Here we look at 6 films with (001) faces. The table shows their density of states at the Fermi level and work function. We calculated these values with PBE, using GPAW.

| crystal | crystal structure | film | DOS at the Fermi level (states/eV per atom) | work function (eV) |
|---|---|---|---|---|
| AgAuPd(001) | – | 9 Å, Au at the surface | 0.310 | 5.0 |
| CuAgPd(001) | – | 9 Å, Cu at the surface | 0.323 | 4.7 |
| Co3PdSi4(001) | – | 9 Å, Pd at the surface | 0.354 | 4.6 |
| Co3RuSi4(001) | – | 9 Å, Ru at the surface | 0.576 | 4.4 |
| Ag2Pd(001) | Immm | 13.0 Å | 0.350 | 4.3 |
| LiAgPd(001) | – | 9 Å, Li at the surface | 0.255 | 3.1 |

The density of states at the Fermi level and the work function do not follow each other in any clear way. Knowing one does not tell you the other in this table. Which crystal has the highest density of states at the Fermi level? The answer is Co3RuSi4(001), with 0.576 states/eV per atom. The lowest density of states at the Fermi level is found for LiAgPd(001), with 0.255 states/eV per atom.